Computed minimum direct gaps of crystals that contain aluminium

We calculated the minimum direct gaps of 12 crystals that contain aluminium with PBE in PySCF 2.15.1. The table reports the results. The mean atomic mass in the table comes from the chemical formula, not from the calculations.

| crystal | mean atomic mass (u) | minimum direct gap (eV) |
|---|---|---|
| AlGaSbAs (P3m1) | 73.3 | 0.2 |
| Ga3AlN4 (P3m1) | 36.5 | 2.1 |
| YAl2GaN4 (P3m1) | 33.6 | 2.4 |
| AlGaIn2O6 (P-6m2) | 42.2 | 1.9 |
| Al4SbAsP2 (Pm) | 45.8 | 0.7 |
| AlInP2 (R3m) | 50.9 | 1.5 |
| Al2SbAs (R3m) | 62.7 | 0.4 |
| Al3InB2N6 (P3m1) | 25.1 | 1.0 |
| AlN (wurtzite) | 20.5 | 4.2 |
| Al3InN4 (Pm) | 31.5 | 2.1 |
| Al3Sb2As (Imm2) | 66.6 | 1.1 |
| LaAlO3 (cubic perovskite) | 42.8 | 3.5 |

As a rule, a larger minimum direct gap goes with a lower mean atomic mass, though the rule need not hold for every pair. One exception is LaAlO3. Its minimum direct gap of 3.5 eV exceeds the 1.0 eV of Al3InB2N6, but its mean atomic mass (42.8 u) is higher than that of Al3InB2N6 (25.1 u). The minimum direct gap ranges from 0.2 eV for AlGaSbAs to 4.2 eV for AlN.

Whether each of these crystals can actually be made is not settled by such calculations. Some are known only on paper.